Crystals of space group Fm-3m that contain oxygen: band gaps

For 9 crystals of space group Fm-3m that contain oxygen, the table gives the band gaps obtained from LDA calculations in SIESTA. Structures used here come from an earlier relaxation with r2SCAN. The mean atomic mass is not a calculated result but follows from the formula. Some of these crystals exist only on paper, and calculations like these do not tell whether all of them can be made.

| crystal | band gap (eV) | mean atomic mass (u) |
|---|---|---|
| Sr2HfGeO6 | 4.386 | 52.24 |
| Sr2HfSnO6 | 3.870 | 56.84 |
| Sr2ZrPbO6 | 2.429 | 56.97 |
| Sr2LiReO6 | 1.680 | 46.44 |
| ZrGe2SnO6 | 1.522 | 45.12 |
| Sr2CrMoO6 | 0.000 | 41.92 |
| Sr2CrSnO6 | 0.000 | 44.19 |
| Sr2CrGeO6 | 0.000 | 39.59 |
| Sr2CrPbO6 | 0.000 | 53.04 |

The 4 crystals that contain chromium have a mean band gap of 0.000 eV, the others one of 2.777 eV. Crystals with a larger band gap mostly have a higher mean atomic mass as well. The tendency does not hold for ZrGe2SnO6 and Sr2CrPbO6. Of the two, ZrGe2SnO6 has the larger band gap (1.522 eV against 0.000 eV), while its mean atomic mass is lower: 45.12 u against 53.04 u.